The table lists the maximum gap near the Fermi level and change in volume per atom of 9 point defects in crystals that contain magnesium, which we calculate with PBEsol in the unnamed code.

| crystal | crystal structure | defect | max. gap near the Fermi level (eV) | change in volume (%) |
|---|---|---|---|---|
| La2MgGeO6 | R-3 | Si-doped, cell of 40 atoms | 4.3 | -1.47 |
| MgF2 | rutile | S-doped, cell of 24 atoms | 3.5 | 6.73 |
| Mg2AlAgTe4 | I-42m | As-doped, cell of 40 atoms | 1.6 | -1.16 |
| KMgScN2 | P-4m2 | Bi-doped, cell of 40 atoms | 1.0 | 6.09 |
| Mg3ZnO4 | Pm-3m | 16.7% Bi | 1.5 | 14.45 |
| MgGeP2 | I-42d | Si-doped, cell of 40 atoms | 1.3 | -0.59 |
| Mg3Zn2O5 | R-3m | Bi-doped, cell of 70 atoms | 2.1 | 3.11 |
| MgZn7O8 | Amm2 | Ag-doped, cell of 32 atoms | 0.4 | 1.67 |
| MgPbO3 | R3c | 25% Ag | 0.8 | 3.68 |

Sorting by the change in volume per atom leaves the maximum gap near the Fermi level without any clear pattern.